For 9 crystals of space group Pm-3m that contain nitrogen, I computed the lattice parameter a and density with the unnamed code at the HSE06 level, and the results are collected in the following table.

| crystal | a (Å) | density (g/cm³) |
|---|---|---|
| InNi3N | 3.829 | 9.017 |
| TiCr3N4 | 4.172 | 5.943 |
| Ti3CrN4 | 4.191 | 5.676 |
| Ti4C3N | 4.277 | 5.124 |
| Sc3InN | 4.449 | 4.973 |
| Hf4C3N | 4.612 | 12.935 |
| Zr4C3N | 4.659 | 6.815 |
| Er3InN | 4.754 | 9.749 |
| Y3InN | 4.802 | 5.932 |

Hf4C3N has the highest density in the table, at 12.935 g/cm³, while Sc3InN has the lowest, at 4.973 g/cm³. In this table, the lattice parameter a and the density show no clear relation to each other. The mean density is 5.581 g/cm³ for the 3 crystals that contain titanium and 8.237 g/cm³ for the others.